Calculations with rVV10 in VASP give the densities of states near the Fermi level of the 8 crystals of space group C2/m shown in the table. Before these calculations, the structures were relaxed with PBEsol. Mean atomic mass is fixed by the formula and needs no calculation.

```json
[
  {"crystal": "Ti3Cr2N5", "DOS within 0.2 eV of the Fermi level (states/eV per atom)": 0.39, "mean atomic mass (u)": 31.8},
  {"crystal": "TiAl6Ni", "DOS within 0.2 eV of the Fermi level (states/eV per atom)": 0.42, "mean atomic mass (u)": 33.6},
  {"crystal": "Zr4CN3", "DOS within 0.2 eV of the Fermi level (states/eV per atom)": 0.29, "mean atomic mass (u)": 52.4},
  {"crystal": "MoP2", "DOS within 0.2 eV of the Fermi level (states/eV per atom)": 0.23, "mean atomic mass (u)": 52.6},
  {"crystal": "SrAl2Ga2", "DOS within 0.2 eV of the Fermi level (states/eV per atom)": 0.25, "mean atomic mass (u)": 56.2},
  {"crystal": "MnCoNi2", "DOS within 0.2 eV of the Fermi level (states/eV per atom)": 1.42, "mean atomic mass (u)": 57.8},
  {"crystal": "MnCoPd2", "DOS within 0.2 eV of the Fermi level (states/eV per atom)": 1.00, "mean atomic mass (u)": 81.7},
  {"crystal": "WP2", "DOS within 0.2 eV of the Fermi level (states/eV per atom)": 0.28, "mean atomic mass (u)": 81.9}
]
```

Mean atomic mass and density of states near the Fermi level are not clearly related in these crystals. The mean atomic mass of MnCoPd2 (81.7 u) is close to that of WP2 (81.9 u), while the density of states near the Fermi level is 1.00 states/eV per atom and 0.28 states/eV per atom respectively.